**Table of maximum zone-centre phonon frequency without LO shift and density of states near the Fermi level for crystals of space group C2/m**

The table lists the maximum zone-centre phonon frequency without LO shift and density of states near the Fermi level of 9 crystals of space group C2/m, calculated with LDA in SIESTA 5.4.2.

| crystal | max. phonon at Γ, no LO shift (cm⁻¹) | DOS within 0.2 eV of the Fermi level (states/eV per atom) |
|---|---|---|
| GeSn | 167.80 | 0.43 |
| TaIr5 | 184.90 | 0.84 |
| BiSbSe3 | 185.62 | 0.11 |
| GaAlSb2 | 257.96 | 0.33 |
| ZnNiPt2 | 263.32 | 0.89 |
| TiNbMo2 | 267.70 | 1.06 |
| GaBSb2 | 272.88 | 0.40 |
| NiCu7 | 297.26 | 0.36 |
| TiSnS4 | 352.58 | 0.22 |

TiNbMo2 has the highest density of states near the Fermi level in the table (1.06 states/eV per atom). The lowest density of states near the Fermi level is found for BiSbSe3 (0.11 states/eV per atom). Sorted by density of states near the Fermi level, the crystals show no systematic order in maximum zone-centre phonon frequency without LO shift.